### Results for Young's modulus, bulk modulus, volume per atom and minimum optical phonon frequency of crystals that contain cadmium

For 17 crystals that contain cadmium, the Young's modulus, bulk modulus, volume per atom and minimum optical phonon frequency were calculated with SevenNet-0 in SevenNet 0.13.0, and the results are collected in the following table.

| crystal | Young's modulus (GPa) | bulk modulus (GPa) | volume per atom (Å³) | min. optical phonon at Γ (cm⁻¹) |
|---|---|---|---|---|
| Li6Ga5Cd (P3m1) | 13 | 34.5 | 15.9 | 26.27 |
| Mg6CdSn (P4/mmm) | 19 | 38.9 | 22.5 | 50.52 |
| CdPb5Se6 (C2/m) | 50 | 42.2 | 29.0 | 31.24 |
| Cd7HgTe2S6 (P3m1) | 34 | 44.3 | 28.7 | 15.16 |
| MnCdSe2 (I-42d) | 39 | 52.6 | 27.8 | 49.74 |
| Mg5Cd3S8 (P-4) | 52 | 53.8 | 24.2 | 59.21 |
| MgZnCd2S4 (R3m) | 52 | 56.0 | 23.8 | 37.94 |
| Zn2Cd2SeS3 (P3m1) | 47 | 57.1 | 23.9 | 29.38 |
| MgZn2CdS4 (Cm) | 61 | 59.7 | 22.4 | 59.39 |
| Mg3CdN (Pm-3m) | 59 | 63.8 | 17.2 | 97.33 |
| Mg3CdCu4O8 (Amm2) | 100 | 91.8 | 11.7 | 59.90 |
| Ca2ZnCdO4 (P4/mmm) | 148 | 114.7 | 13.1 | -164.97 |
| Mg2Zn5CdO8 (R3m) | 95 | 118.4 | 12.9 | 31.71 |
| CdSnO3 (R-3) | 108 | 132.7 | 13.6 | 97.49 |
| ZnCdSiO4 (Imma) | 156 | 147.0 | 11.4 | -28.32 |
| HfCdSi2O7 (C2) | 148 | 147.3 | 12.6 | 20.36 |
| ZnGa4CdO8 (C2/m) | 165 | 173.8 | 11.3 | 66.98 |

Of all entries, the volume per atom of CdPb5Se6 is the largest, with 29.0 Å³. The volume per atom of ZnGa4CdO8 is the smallest, with 11.3 Å³. The volume per atom and the bulk modulus are broadly related in the opposite sense, a larger volume per atom usually going with a lower bulk modulus. Comparison of Mg5Cd3S8 with Li6Ga5Cd shows a departure from this pattern. The volume per atom of Mg5Cd3S8 is larger (24.2 Å³ compared with 15.9 Å³), whereas its bulk modulus is higher (53.8 GPa compared with 34.5 GPa). Of the crystals listed, 7 contain oxygen. Their mean volume per atom is 12.4 Å³, against 23.5 Å³ for the others. A negative entry in the table of phonon frequencies is to be read as an imaginary frequency. Where one occurs, the structure is not stable in this form.